For 8 point defects in crystals that contain oxygen I computed maximum shift of a host atom, gap between filled and empty levels and outward shift of the neighbours at the PBEsol+D3 level in SIESTA 5.4.2. The table gives the values.

| crystal | crystal structure | defect | max. shift of a host atom (Å) | gap between filled and empty levels (eV) | mean outward shift of neighbours (Å) |
|---|---|---|---|---|---|
| NaHO | Pbcm | O vacancy, cell of 23 atoms | 1.10 | 3.997 | -1.08 |
| Al2CuAuO4 | P-6m2 | O vacancy (next to 3 Al and 1 Cu), cell of 31 atoms | 0.41 | 1.341 | -0.12 |
| Cs2HgO2 | I4/mmm | Cs vacancy, −2% biaxial strain in the (001) plane, cell of 24 atoms | 0.34 | 0.000 | 0.31 |
| Al4SiO8 | C2/m | O vacancy (next to 4 Al), cell of 25 atoms | 0.31 | 3.525 | -0.07 |
| In2O3 | R3m | O vacancy (site 3 of 3), cell of 34 atoms | 0.30 | 0.000 | 0.16 |
| SrSb2O6 | P-31m | Sb vacancy, cell of 26 atoms | 0.29 | 0.245 | 0.12 |
| MgZnO2 | P4/mmm | Mg vacancy, +3% biaxial strain in the (001) plane, cell of 31 atoms | 0.17 | 0.000 | 0.13 |
| CdO | rock salt | O vacancy, cell of 31 atoms | 0.03 | 0.352 | -0.03 |

The outward shift of the neighbours and the gap between filled and empty levels tend to move in opposite directions: a larger outward shift of the neighbours usually comes with a smaller gap between filled and empty levels. An exception is the O vacancy in Al4SiO8: its outward shift of the neighbours (-0.07 Å) is larger than that of the O vacancy in Al2CuAuO4 (-0.12 Å), yet its gap between filled and empty levels (3.525 eV) is larger than that of the O vacancy in Al2CuAuO4 (1.341 eV).